**Crystals of space group I4/mmm: density and volume per atom**

For 8 crystals of space group I4/mmm, we calculated the density and volume per atom. The calculations used PBE and were carried out in CP2K. The mean atomic mass is not a computed result. It follows directly from each formula.

```json
[
  {"crystal": "Ti2NbCN2", "density (g/cm³)": 6.158, "mean atomic mass (u)": 38.1, "volume per atom (Å³)": 10.28},
  {"crystal": "CoNi2Si6", "density (g/cm³)": 4.846, "mean atomic mass (u)": 38.3, "volume per atom (Å³)": 13.13},
  {"crystal": "Al3Ru2", "density (g/cm³)": 6.775, "mean atomic mass (u)": 56.6, "volume per atom (Å³)": 13.88},
  {"crystal": "Al3Mo", "density (g/cm³)": 4.820, "mean atomic mass (u)": 44.2, "volume per atom (Å³)": 15.24},
  {"crystal": "CoNi2Ge6", "density (g/cm³)": 7.094, "mean atomic mass (u)": 68.0, "volume per atom (Å³)": 15.92},
  {"crystal": "NbAs2", "density (g/cm³)": 7.868, "mean atomic mass (u)": 80.9, "volume per atom (Å³)": 17.08},
  {"crystal": "CoNi2Sn6", "density (g/cm³)": 7.769, "mean atomic mass (u)": 98.7, "volume per atom (Å³)": 21.10},
  {"crystal": "Cd3Te2S", "density (g/cm³)": 6.455, "mean atomic mass (u)": 104.1, "volume per atom (Å³)": 26.78}
]
```

Cd3Te2S has the largest volume per atom in the table. The smallest belongs to Ti2NbCN2. Crystals with a larger volume per atom tend to have a higher mean atomic mass as well. Al3Mo and Al3Ru2 break the pattern. The volume per atom of Al3Mo, 15.24 Å³, is larger than the 13.88 Å³ of Al3Ru2. Even so, its mean atomic mass is lower: 44.2 u against 56.6 u.